Minimum direct gap and electron affinity of films with (001) faces that contain oxygen

Table of minimum direct gap and electron affinity, calculated with LDA in CP2K 2026.2, covering 10 films with (001) faces that contain oxygen. These calculations use geometries relaxed earlier with PBE.

```
crystal      crystal structure    film  minimum direct gap (eV)  electron affinity (eV)
MgGeO3(001)               C2/m   5.9 Å                    2.246                   4.913
ScGaO3(001)               C2/m  11.7 Å                    2.306                   4.661
MgZnO2(001)           I4_1/amd   4.3 Å                    2.473                   3.938
TiO2(001)                 Pnma  18.1 Å                    2.536                   4.489
KIO4(001)               I4_1/a  13.0 Å                    2.554                   5.327
Al2O3(001)                C2/m  16.5 Å                    2.646                   4.224
NaVO3(001)                C2/c   8.4 Å                    2.846                   3.918
ZrO2(001)             I4_1/amd   5.4 Å                    3.516                   2.884
PbSeO3(001)             P2_1/m   6.4 Å                    3.665                   2.585
La2SO6(001)               C2/c   8.1 Å                    4.233                   1.147
```

The largest electron affinity in the table is that of KIO4(001) (5.327 eV), the smallest that of La2SO6(001) (1.147 eV). In crystals whose electron affinity is larger, the minimum direct gap is mostly smaller. The trend fails for KIO4(001) and ScGaO3(001). Although the electron affinity of KIO4(001) is larger (5.327 eV, against 4.661 eV), its minimum direct gap is larger, at 2.554 eV against 2.306 eV.